# Calculated mean nearest-neighbour distance and maximum zone-centre phonon frequency without LO shift of crystals that contain barium

The table below lists the mean nearest-neighbour distance and maximum zone-centre phonon frequency without LO shift of 9 crystals that contain barium, calculated with PET-OMat-S in UPET 0.3.1. The mean atomic mass requires no calculation, since it is determined by the formula alone.

\begin{tabular}{lrrr}
\hline
crystal & mean nearest-neighbour distance (Å) & mean atomic mass (u) & max. phonon at Γ, no LO shift (cm⁻¹) \\
\hline
BaTiO3 (P6\_3/mmc) & 2.17 & 46.64 & 740 \\
Ba2FeMoO6 (Fm-3m) & 2.16 & 52.24 & 703 \\
BaEuSn2O6 (P4/mmm) & 2.24 & 62.27 & 697 \\
Ba2LaSbO6 (R-3) & 2.22 & 63.13 & 679 \\
BaSc2SnO6 (P4/mmm) & 2.22 & 44.19 & 659 \\
BaEuNi4P4 (C2/m) & 2.43 & 64.80 & 340 \\
BaCa7Zn4S12 (Pm) & 2.52 & 44.34 & 339 \\
BaTiPt4 (F-43m) & 2.89 & 160.92 & 205 \\
BaCuSnTe4 (I-4) & 2.81 & 118.57 & 177 \\
\hline
\end{tabular}

A crystal with a higher maximum zone-centre phonon frequency without LO shift usually has a smaller mean nearest-neighbour distance, with some exceptions. The trend does not hold for BaEuSn2O6 and BaSc2SnO6. Although the maximum zone-centre phonon frequency without LO shift of BaEuSn2O6 is higher, at 697 cm⁻¹ compared with 659 cm⁻¹, its mean nearest-neighbour distance is larger: 2.24 Å against 2.22 Å. The highest maximum zone-centre phonon frequency without LO shift in the table belongs to BaTiO3 (740 cm⁻¹), the lowest to BaCuSnTe4 (177 cm⁻¹).

Calculations of this kind do not show whether all of these crystals can be made, and some of them exist only on paper.